Density and volume per atom across crystals that contain nitrogen, computed values

For 16 crystals that contain nitrogen we computed the density and volume per atom with PET-MAD-S 1.6 in UPET 0.3.1, and the results are collected in the table.

| crystal | structure | density (g/cm³) | volume per atom (Å³) |
|---|---|---|---|
| AlB5N6 | P3m1 | 3.44 | 6.633 |
| Al3InB2N6 | P3m1 | 4.27 | 9.759 |
| ZrVN2 | R-3m | 6.80 | 10.382 |
| Ga3InN4 | C2/m | 7.53 | 10.480 |
| TaNb4CrN6 | P3m1 | 9.08 | 10.492 |
| HfTiN2 | Pmmn | 10.05 | 10.512 |
| Li2Pt3SN8 | R-3m | 8.21 | 10.737 |
| TaNbN2 | Cm | 11.55 | 10.851 |
| Ta4CN3 | Fmm2 | 14.76 | 10.941 |
| ZrHf2TiN4 | Cmmm | 10.18 | 11.254 |
| ZrTaNbN3 | C2/m | 10.00 | 11.267 |
| Hf2Ti2AlN3 | P6_3/mmc | 8.66 | 12.503 |
| GaInN2 | Cm | 6.59 | 13.385 |
| Ta2PN2Cl | Pc | 8.85 | 14.266 |
| ScIn3N4 | P3m1 | 6.05 | 15.294 |
| ScIn3N4 | Cm | 6.03 | 15.334 |

For this set of crystals there is no obvious connection between the density and the volume per atom. We use the relation density = mean atomic mass / volume per atom. For masses in u and volumes in Å³, the result times 1.6605 is the density in g/cm³. In the volume per atom column the two ends are ScIn3N4 (Cm) and AlB5N6: ScIn3N4 (Cm) has the largest volume per atom with 15.334 Å³, and AlB5N6 the smallest volume per atom with 6.633 Å³.